The band gaps shown for these 6 crystals of space group Cmc2_1 that contain oxygen come from r2SCAN calculations run in Quantum ESPRESSO. All structures come from an earlier relaxation with PBEsol. The mean atomic mass is derived from the formula alone.

| crystal | band gap (eV) | mean atomic mass (u) |
|---|---|---|
| Ti2N2O | 2.54 | 28 |
| NiO | 0.00 | 37 |
| La2Hf2O7 | 4.42 | 68 |
| Cs2LiVO4 | 4.49 | 48 |
| La2Ti2O7 | 3.33 | 44 |
| Si2N2O | 5.45 | 20 |

The largest band gap is found for Si2N2O and the smallest for NiO, with 5.45 eV and 0.00 eV. Across these crystals, the mean atomic mass gives no clear guide to the band gap.